**Calculated minimum optical phonon frequency, elastic constant C33 and elastic constant C13 for crystals of space group P4/mmm that contain oxygen**

The table below lists the minimum optical phonon frequency, elastic constant C33 and elastic constant C13 of 10 crystals of space group P4/mmm that contain oxygen, all calculated with PBE in the unnamed plane-wave code.

| crystal | min. optical phonon at Γ (cm⁻¹) | C33 (GPa) | C13 (GPa) |
|---|---|---|---|
| YCd4AsO4 | 50.81 | 121.9 | 47 |
| LaTi2AuO6 | -78.26 | 282.6 | 142 |
| BaSnSeO2 | -120.85 | 132.1 | 21 |
| LaHf2CuO6 | -137.00 | 315.7 | 111 |
| KScNb2O6 | -161.87 | 401.1 | 88 |
| LiLaTi2O6 | -214.76 | 303.4 | 123 |
| HfAl2PbO6 | -216.37 | 311.9 | 115 |
| Ba2TiSnO6 | -283.37 | 267.5 | 90 |
| CrWO6 | -563.42 | 515.6 | 54 |
| WSO6 | -708.42 | 431.3 | 6 |

The minimum optical phonon frequency and the elastic constant C33 run roughly against each other in this table, in that a higher minimum optical phonon frequency usually comes with a lower elastic constant C33. This does not hold for LaHf2CuO6 and Ba2TiSnO6. The minimum optical phonon frequency of LaHf2CuO6 is higher (-137.00 cm⁻¹ against -283.37 cm⁻¹), but its elastic constant C33 of 315.7 GPa is higher than the 267.5 GPa of Ba2TiSnO6. In this set, WSO6 has the lowest minimum optical phonon frequency, at -708.42 cm⁻¹, and YCd4AsO4 the highest minimum optical phonon frequency, at 50.81 cm⁻¹. Where a phonon frequency in the table is negative, it is really imaginary, so the structure in question is not stable in this form.